# Computed transverse speed of sound, elastic constant C33 and electron–phonon coupling constant across crystals that contain zirconium

Below are the calculated transverse speed of sound, elastic constant C33 and electron–phonon coupling constant of 10 crystals that contain zirconium. All values were obtained with PBEsol in the unnamed plane-wave code.

```
crystal     structure  transverse speed of sound (km/s)  C33 (GPa)  electron–phonon coupling λ
ZrCo2Si2       I4/mmm                              4.21        350                        0.20
ZrPtRuSi2       I-4m2                              3.23        367                        0.40
ZrTa3Al2C2       P3m1                              3.51        315                        0.30
ZrTiGe          P-62m                              3.55        195                        0.19
ZrAlWC         P6_3mc                              3.62        303                        0.43
Zr3Mo2           R-3m                              2.48        234                        0.79
ZrNi2Sn      P6_3/mmc                              2.86        246                        0.34
Zr2Mo3N5        P-6m2                              4.45        688                        0.45
ZrNbCN           P3m1                              4.58        573                        0.28
ZrNbCN         I4_1md                              4.89        588                        0.86
```

ZrNbCN (I4_1md) shows the highest transverse speed of sound, 4.89 km/s, while Zr3Mo2 shows the lowest transverse speed of sound, 2.48 km/s. In most cases, a higher elastic constant C33 goes with a higher transverse speed of sound. The tendency does not hold for ZrPtRuSi2 and ZrAlWC. The elastic constant C33 of ZrPtRuSi2 is higher, 367 GPa against 303 GPa, but its transverse speed of sound, 3.23 km/s, is lower than that of ZrAlWC, 3.62 km/s. For the 3 crystals that contain nitrogen, the mean transverse speed of sound is 4.64 km/s. For the remaining crystals it is 3.35 km/s.